### Calculated band gap, mean nearest-neighbour distance and density for crystals that contain lithium

I ran PBEsol calculations in Quantum ESPRESSO on 11 crystals that contain lithium, and the table below collects their band gap, mean nearest-neighbour distance and density.

| crystal | band gap (eV) | mean nearest-neighbour distance (Å) | density (g/cm³) |
|---|---|---|---|
| LiGa2Rh (Heusler) | 0.00 | 2.59 | 7.742 |
| Li2NbOsN6 (R-3) | 0.00 | 2.01 | 5.433 |
| LiMgAuSn (F-43m) | 0.00 | 2.86 | 8.018 |
| Li2AgPb (F-43m) | 0.00 | 2.87 | 7.503 |
| CsLiSnN2 (P-4m2) | 0.57 | 2.30 | 5.033 |
| LiAg3Cl4 (Pm-3m) | 0.91 | 2.70 | 4.970 |
| NaLi2As (Heusler) | 1.06 | 2.76 | 2.859 |
| Li4ZrTiO6 (C2) | 2.98 | 2.01 | 3.937 |
| NaLiO (half-Heusler) | 3.00 | 2.24 | 2.212 |
| NaLi3H4 (Pm-3m) | 3.26 | 2.13 | 1.033 |
| Li8TiO6 (P6_3cm) | 4.19 | 1.90 | 2.336 |

As a rule, the band gap is smaller where the density is higher, with some exceptions. Compare Li4ZrTiO6 with NaLi2As: Li4ZrTiO6 has the higher density (3.937 g/cm³ versus 2.859 g/cm³), but a band gap (2.98 eV) that is larger than that of NaLi2As (1.06 eV). For the 3 entries that contain oxygen, the mean band gap comes to 3.39 eV. For the others it is 0.72 eV.

Band gaps calculated with PBEsol are usually smaller than measured ones.